Minimum direct gap and ionisation energy of films that contain silicon

Here we collect 15 films that contain silicon. For each, the minimum direct gap and ionisation energy were calculated with AM05, using SIESTA 5.4.2. Before these calculations, the structures were relaxed with a different method, PBEsol.

| crystal | crystal structure | film | minimum direct gap (eV) | ionisation energy (eV) |
|---|---|---|---|---|
| TiPdSi2(010) | Pmc2_1 | 4.8 Å | 0.21 | 4.6 |
| SnGeSiC(11-20) | P3m1 | 7.4 Å | 0.33 | 4.4 |
| Si2Sn(101) | I4_1/amd | 12.0 Å, H-capped | 0.64 | 4.2 |
| Si3Ge2C(11-20) | P3m1 | 3.6 Å | 0.71 | 4.8 |
| SiGe(100) | C2/m | 12.8 Å, H-capped | 0.92 | 4.4 |
| Si3Ge2(001) | C2/m | 16.0 Å, H-capped | 1.03 | 4.6 |
| CdSiCS(11-20) | P3m1 | 10.0 Å | 1.14 | 4.5 |
| SiC(110) | zinc blende | 15.4 Å, H-capped | 1.57 | 5.0 |
| SiSn(010) | Cm | 4.2 Å, H-capped | 1.89 | 4.8 |
| SiGeSn2(11-20) | R3m | 4.2 Å, H-capped | 1.96 | 4.8 |
| ZnSiN2(100) | Pna2_1 | 13.1 Å | 2.22 | 5.5 |
| Si3N4(0001) | P6_3/m | 5.8 Å | 2.28 | 6.0 |
| MgSiN2(100) | Pna2_1 | 5.3 Å | 2.59 | 4.7 |
| Lu2Si2O7(110) | C2/m | 15.9 Å | 4.25 | 6.5 |
| SiO2(100) | rutile | 6.3 Å | 4.49 | 8.7 |

Crystals with a higher ionisation energy mostly have a larger minimum direct gap as well, although this is a tendency rather than a strict rule. An exception appears with SiC(110) and MgSiN2(100). The minimum direct gap of SiC(110) is smaller (1.57 eV, against 2.59 eV for MgSiN2(100)), even though SiC(110) has the higher ionisation energy (5.0 eV, against 4.7 eV). If we separate out the 5 crystals that contain germanium, their minimum direct gap averages 0.99 eV. For the rest, the average is 2.13 eV.